**Fermi velocity and density of states near the Fermi level of crystals with the bcc structure**

I calculated the Fermi velocity and density of states near the Fermi level of 6 crystals with the bcc structure with TPSS, using Quantum ESPRESSO 7.5, and collected the results in the table below. Before these calculations, the crystal structures were relaxed with r2SCAN.

\begin{tabular}{lrr}
\hline
crystal & mean Fermi velocity (×10⁵ m/s) & DOS within 0.2 eV of the Fermi level (states/eV per atom) \\
\hline
Mo & 7.86 & 0.61 \\
Pt & 6.96 & 0.95 \\
Nb & 5.53 & 1.55 \\
W & 7.91 & 0.46 \\
Ti & 2.92 & 2.30 \\
Ta & 5.89 & 1.35 \\
\hline
\end{tabular}

The order by density of states near the Fermi level is the exact reverse of the order by Fermi velocity for every crystal in this table. Of all the crystals here, W has the highest Fermi velocity (7.91 ×10⁵ m/s) and Ti the lowest Fermi velocity (2.92 ×10⁵ m/s).